Table of mean nearest-neighbour distance, maximum atomic spin moment and degree of spin polarisation near the Fermi level for crystals of four elements

The following table contains the mean nearest-neighbour distance, maximum atomic spin moment and degree of spin polarisation near the Fermi level of 11 crystals of four elements. These values were obtained by calculation with PBEsol, run in VASP.

```
crystal             mean nearest-neighbour distance (Å)  max. spin moment of an atom (μB)  degree of spin polarisation (%)
Sr2RuSnO6 (I4/m)                                   2.11                              1.38                              100
Co3Ni3CuPt (P-4m2)                                 2.47                              1.74                               68
Fe4CoNiPt2 (Amm2)                                  2.51                              2.64                               46
Fe5CoCuPt (P4/mmm)                                 2.50                              2.57                               45
SrCoSeO (Cmcm)                                     2.21                              2.04                               39
CoNiAs2O6 (P4mm)                                   1.89                              0.57                               38
Ca2MgOsO6 (Fm-3m)                                  2.08                              0.88                               27
Co3IrSi3Ge (Pm)                                    2.30                              0.32                               22
FeCo2NiB4 (Amm2)                                   1.95                              0.46                                4
ScMn2AlAs (I4mm)                                   2.49                              2.09                                4
Fe2Co4AgSi (R-3m)                                  2.36                              2.65                                0
```

No crystal in the table exceeded Fe2Co4AgSi in maximum atomic spin moment (2.65 μB), and none fell below Co3IrSi3Ge (0.32 μB). Crystals with a larger maximum atomic spin moment tended to have a larger mean nearest-neighbour distance as well.

This tendency did not hold for Ca2MgOsO6 and Co3IrSi3Ge. Although Ca2MgOsO6 had the larger maximum atomic spin moment (0.88 μB against 0.32 μB), its mean nearest-neighbour distance of 2.08 Å was smaller than the 2.30 Å of Co3IrSi3Ge. A mean maximum atomic spin moment of 2.32 μB was found for the 3 crystals that contain platinum, against 1.30 μB for the rest.